### A table of crystals of space group F222 that contain silicon and their lattice parameter b, lattice parameter c and volume per atom

The table lists 9 crystals of space group F222 that contain silicon. For each one it gives the lattice parameter b, lattice parameter c and volume per atom. All values were calculated with SevenNet-l3i5 in SevenNet.

```
crystal,b (Å),c (Å),volume per atom (Å³)
TaSiGe,8.817,8.7723,15.73
TiPdSi,8.398,8.9776,15.36
TiPtSi,8.388,8.9629,15.26
TiVSi2Ge2,8.364,8.5520,14.27
ZrTiSi4,8.364,8.8282,15.34
TiMoSi4,8.343,8.6167,13.98
VSiGe,8.330,8.5769,13.84
TiTaSi4,8.327,8.6823,14.51
TiVSi4,8.074,8.4960,13.28
```

The lattice parameter b and the volume per atom tend to rise together. Where the lattice parameter b is larger, the volume per atom is usually larger too. Not every crystal fits. TiMoSi4 has a larger lattice parameter b than TiTaSi4, 8.343 Å against 8.327 Å. Yet its volume per atom is smaller, 13.98 Å³ against 14.51 Å³.

The 3 crystals that contain germanium have a mean lattice parameter b of 8.504 Å. The others average 8.316 Å. At the top for lattice parameter b stands TaSiGe, with 8.817 Å. At the bottom stands TiVSi4, with 8.074 Å.